Each row of the table is one of 13 crystals of space group C2/m that contain phosphorus, and the columns give the mean nearest-neighbour distance and formation energy. These values were obtained by calculation with PET-MAD-S 1.6 in UPET.

| crystal | mean nearest-neighbour distance (Å) | formation energy (eV/atom) |
|---|---|---|
| Sb2AsPF | 2.3402 | -0.5175 |
| MoP2 | 2.3996 | -0.5310 |
| Ca4AsPI2 | 2.9957 | -1.7025 |
| K4AgAuP2 | 2.8734 | -0.5357 |
| Ga6SbPSe4 | 2.6279 | -0.2906 |
| La5PN4 | 2.6000 | -1.5952 |
| AgPS3 | 2.1537 | -0.2713 |
| Pb2AsPS6 | 2.4468 | -0.1424 |
| BaSrCd4P4 | 2.7530 | -0.7587 |
| Ac4AsPH4Br2 | 2.7265 | -1.4517 |
| AlBP2 | 2.0089 | -0.0576 |
| Pb2BiPS6 | 2.4506 | -0.2461 |
| In2BSb2P | 2.3966 | 0.1970 |

In this table, mean nearest-neighbour distance and formation energy tend to pull against each other, with a larger mean nearest-neighbour distance in most cases pairing with a lower formation energy. The trend breaks for K4AgAuP2 and La5PN4: K4AgAuP2 has a larger mean nearest-neighbour distance (2.8734 Å, against 2.6000 Å for La5PN4), but the formation energy of K4AgAuP2 is higher, at -0.5357 eV/atom against -1.5952 eV/atom. A close match in mean nearest-neighbour distance does not mean a close match in formation energy. With 2.6279 Å and 2.6000 Å, Ga6SbPSe4 and La5PN4 are nearly equal in mean nearest-neighbour distance, yet their formation energy is -0.2906 eV/atom and -1.5952 eV/atom. Scanning the formation energy column, you will find the largest value for In2BSb2P, at 0.1970 eV/atom, and the smallest for Ca4AsPI2, at -1.7025 eV/atom.